Using MACE and MACE-MPA-0, we obtained the formation energy and volume per atom of 15 crystals that contain palladium, listed in the table that follows. Unlike the calculated values, the mean atomic mass comes from the formula rather than from the calculations.

| crystal | structure | mean atomic mass (u) | formation energy (eV/atom) | volume per atom (Å³) |
|---|---|---|---|---|
| Ti3Pd2PtGe3 | Amm2 | 85.49 | −0.71 | 15.803 |
| K2Pd3Te4 | Fddd | 100.87 | −0.63 | 30.567 |
| LaNi2Pd3 | Cmmm | 95.93 | −0.47 | 17.314 |
| Pd3Pt3Si2 | Pmmm | 120.08 | −0.38 | 14.636 |
| LiMnPd2 | Heusler | 68.68 | −0.38 | 14.366 |
| Pd2Te3 | R-3 | 119.13 | −0.36 | 24.891 |
| CoNiPdSi6 | P3m1 | 43.62 | −0.34 | 14.189 |
| Mg3Pd3As4 | P-43m | 69.19 | −0.32 | 21.546 |
| Pd2Ru3Si3Ge2 | Cmmm | 74.56 | −0.31 | 13.678 |
| Ni2PdSn | Heusler | 85.63 | −0.23 | 14.106 |
| In3Ag2Au9Pd | P3m1 | 162.62 | −0.04 | 21.173 |
| CoPd3B2 | Fmm2 | 66.64 | −0.03 | 11.254 |
| FeNiPdIr | Pmmm | 103.29 | 0.01 | 13.401 |
| FeCo2Pd | P2_1/m | 70.03 | 0.06 | 12.536 |
| Co2Pd | P-6m2 | 74.76 | 0.08 | 12.615 |

The formation energy and the volume per atom largely run against each other here: a higher formation energy usually comes with a smaller volume per atom. Compare Pd2Te3 and Ti3Pd2PtGe3. Pd2Te3 has the higher formation energy, −0.36 eV/atom against −0.71 eV/atom, yet the volume per atom of Pd2Te3, at 24.891 Å³, is larger than the 15.803 Å³ of Ti3Pd2PtGe3. Of all the entries, K2Pd3Te4 reaches the largest volume per atom (30.567 Å³), while CoPd3B2 has the smallest volume per atom (11.254 Å³).